The table below lists the calculated surface energy and ionisation energy of 8 films with (101) faces. All values were obtained with PBE in CP2K.

| crystal | crystal structure | film | surface energy (J/m²) | ionisation energy (eV) |
|---|---|---|---|---|
| CO2(101) | P4_12_12 | 9.9 Å | −0.37 | 9.5 |
| KInTe2(101) | I4/mcm | 5.7 Å | 0.13 | 4.5 |
| Li4WO4(101) | I4/m | 8.8 Å | 0.40 | 2.3 |
| Bi2SeO2(101) | I4/mmm | 11.2 Å | 0.41 | 4.7 |
| SrNi2As2(101) | I4/mmm | 3.9 Å | 0.69 | 4.7 |
| TiO2(101) | rutile | 7.5 Å | 1.08 | 6.5 |
| BaRu2As2(101) | I4/mmm | 4.0 Å | 1.14 | 4.2 |
| HfO2(101) | P4_2/nmc | 8.8 Å | 1.17 | 7.0 |

Within this table, the ionisation energy and the surface energy show no clear relation to each other. Among these crystals, HfO2(101) has the highest surface energy at 1.17 J/m², while CO2(101) has the lowest at −0.37 J/m².